### Density and mean nearest-neighbour distance of crystals of three elements

The table lists density and mean nearest-neighbour distance for 10 crystals of three elements, all computed with PBEsol in GPAW 26.7.0.

```
crystal           density (g/cm³)  mean nearest-neighbour distance (Å)
In5BiSb4 (Imm2)              6.04                                 2.82
ScTaO4 (Pc)                  7.48                                 2.00
Ba2ZrO4 (I4/mmm)             6.13                                 2.25
Na4SnO3 (Cc)                 3.23                                 2.17
Zr4SiC (Imma)                5.76                                 2.34
Mn2FeO3 (P-3m1)              5.88                                 2.15
Cd3Ni4Ge3 (P2/m)             8.61                                 2.43
BaMg2As2 (P-3m1)             4.20                                 2.83
Cs2Pb3Bi (R-3m)              8.23                                 3.57
Mg2AsCl (R3m)                2.55                                 2.53
```

Here the mean nearest-neighbour distance and the density look unrelated. The density ranges from 2.55 g/cm³ for Mg2AsCl to 8.61 g/cm³ for Cd3Ni4Ge3. The mean nearest-neighbour distance of Na4SnO3 and Mn2FeO3 is nearly the same, 2.17 Å vs 2.15 Å, while the density is 3.23 g/cm³ vs 5.88 g/cm³.